Calculations with r2SCAN+D4, run in VASP 6.6.1, supply the band gap, density and volume per atom of the 9 crystals that contain magnesium in the table. The mean atomic mass in the table follows from the formula and not from the calculations.

| crystal | band gap (eV) | density (g/cm³) | volume per atom (Å³) | mean atomic mass (u) |
|---|---|---|---|---|
| MgAg (CsCl type) | 0.000 | 6.177 | 17.76 | 66.1 |
| SrMg (CsCl type) | 0.000 | 2.537 | 36.63 | 56.0 |
| MgAgSb (P4/nmm) | 0.000 | 6.367 | 22.08 | 84.6 |
| MgAg2 (Cmcm) | 0.000 | 7.625 | 17.42 | 80.0 |
| MgZn2In2O6 (R3m) | 0.979 | 5.738 | 12.65 | 43.7 |
| Mg3HgTe4 (P-43m) | 1.566 | 4.822 | 33.75 | 98.0 |
| MgZn3Te4 (P3m1) | 1.897 | 5.148 | 29.47 | 91.4 |
| Mg3Cd3Te5Se (Cm) | 1.987 | 4.734 | 32.95 | 93.9 |
| Mg4Te3Se (P3m1) | 2.656 | 3.696 | 31.40 | 69.9 |

MgZn2In2O6 has the smallest volume per atom of the set and SrMg the largest, with 12.65 Å³ and 36.63 Å³. The density and the volume per atom mostly move in opposite directions in this table. MgAgSb and MgZn2In2O6 run against this trend: MgAgSb has the higher density (6.367 g/cm³ against 5.738 g/cm³), yet its volume per atom is larger, 22.08 Å³ against 12.65 Å³. Although MgAgSb has the larger volume per atom, it is denser than MgZn2In2O6. The reason is the mean atomic mass, which is 84.6 u for MgAgSb and 43.7 u for MgZn2In2O6. The 4 crystals that contain tellurium have a mean volume per atom of 31.89 Å³, the others one of 21.31 Å³.